**Table of surface energy and mean nearest-neighbour distance for films that contain calcium**

Listed below are the surface energy and mean nearest-neighbour distance of 13 films that contain calcium. All values were obtained from PET-OMat-S calculations in UPET.

```json
[
  {"crystal": "Ca3SeS2(11-20)", "crystal structure": "P-6m2", "film": "8.0 Å", "surface energy (J/m²)": 0.710, "mean nearest-neighbour distance (Å)": 2.73},
  {"crystal": "CaMnFeP2(100)", "crystal structure": "I-4m2", "film": "5.7 Å", "surface energy (J/m²)": 1.583, "mean nearest-neighbour distance (Å)": 2.38},
  {"crystal": "CaFe2As2(101)", "crystal structure": "I4/mmm", "film": "11.2 Å", "surface energy (J/m²)": 1.046, "mean nearest-neighbour distance (Å)": 2.46},
  {"crystal": "SrCaN(110)", "crystal structure": "P2/m", "film": "9.5 Å", "surface energy (J/m²)": 0.375, "mean nearest-neighbour distance (Å)": 2.42},
  {"crystal": "CaAl2Ge2(10-11)", "crystal structure": "P-3m1", "film": "13.0 Å", "surface energy (J/m²)": 0.864, "mean nearest-neighbour distance (Å)": 2.63},
  {"crystal": "CaV2As2(11-20)", "crystal structure": "P-3m1", "film": "3.9 Å", "surface energy (J/m²)": 1.082, "mean nearest-neighbour distance (Å)": 2.49},
  {"crystal": "CaZnNiP2(100)", "crystal structure": "I-4m2", "film": "3.9 Å", "surface energy (J/m²)": 0.654, "mean nearest-neighbour distance (Å)": 2.39},
  {"crystal": "CaAl2InAs(11-20)", "crystal structure": "P3m1", "film": "8.8 Å", "surface energy (J/m²)": 0.394, "mean nearest-neighbour distance (Å)": 2.72},
  {"crystal": "CaFeCoP2(100)", "crystal structure": "I-4m2", "film": "7.6 Å", "surface energy (J/m²)": 1.393, "mean nearest-neighbour distance (Å)": 2.30},
  {"crystal": "CaV2O6(010)", "crystal structure": "C2/m", "film": "3.7 Å", "surface energy (J/m²)": 0.382, "mean nearest-neighbour distance (Å)": 1.78},
  {"crystal": "Ca2CdPd(010)", "crystal structure": "Amm2", "film": "8.3 Å", "surface energy (J/m²)": 0.527, "mean nearest-neighbour distance (Å)": 2.88},
  {"crystal": "CaAl2GaAs(11-20)", "crystal structure": "P3m1", "film": "4.2 Å", "surface energy (J/m²)": 0.651, "mean nearest-neighbour distance (Å)": 2.64},
  {"crystal": "SrCaSi(010)", "crystal structure": "Pnma", "film": "7.3 Å", "surface energy (J/m²)": 0.680, "mean nearest-neighbour distance (Å)": 2.97}
]
```

No clear relation between the mean nearest-neighbour distance and the surface energy is apparent in this table.